### Band gap, density and mean nearest-neighbour distance of crystals of space group Imm2 that contain phosphorus

The table below lists the band gap, density and mean nearest-neighbour distance of 11 crystals of space group Imm2 that contain phosphorus, calculated with r2SCAN in VASP. Unlike the other columns, the mean atomic mass is simply worked out from the formula.

```
crystal      mean atomic mass (u)  band gap (eV)  density (g/cm³)  mean nearest-neighbour distance (Å)
B3PN2                       15.24            1.0            3.276                                1.643
Al5AsP4                     33.37            1.8            2.647                                2.377
B3As2P                      35.54            1.3            4.547                                1.996
TiVP2                       40.19            0.0            4.632                                2.422
In2B3P5                     41.69            0.3            4.242                                2.110
Al3Ga2AsP4                  41.92            1.8            3.339                                2.377
Al4GaAs3P2                  46.44            1.8            3.530                                2.409
Al2Ga3As2P3                 50.59            1.8            3.945                                2.388
Al2InAsP2                   50.94            1.5            3.708                                2.414
Ga2InSbP2                   73.00            0.4            4.940                                2.444
TaNbP2                      83.95            0.0            8.800                                2.531
```

The largest mean nearest-neighbour distance belongs to TaNbP2, at 2.531 Å. The smallest belongs to B3PN2, at 1.643 Å. In most cases, the crystal with the higher mean atomic mass also has the larger mean nearest-neighbour distance. Compare Al2Ga3As2P3 and TiVP2: Al2Ga3As2P3 has a higher mean atomic mass, 50.59 u against 40.19 u, and still its mean nearest-neighbour distance of 2.388 Å is smaller than the 2.422 Å of TiVP2.

Calculations of this kind do not show whether all of these crystals can be made, and some of them exist only on paper.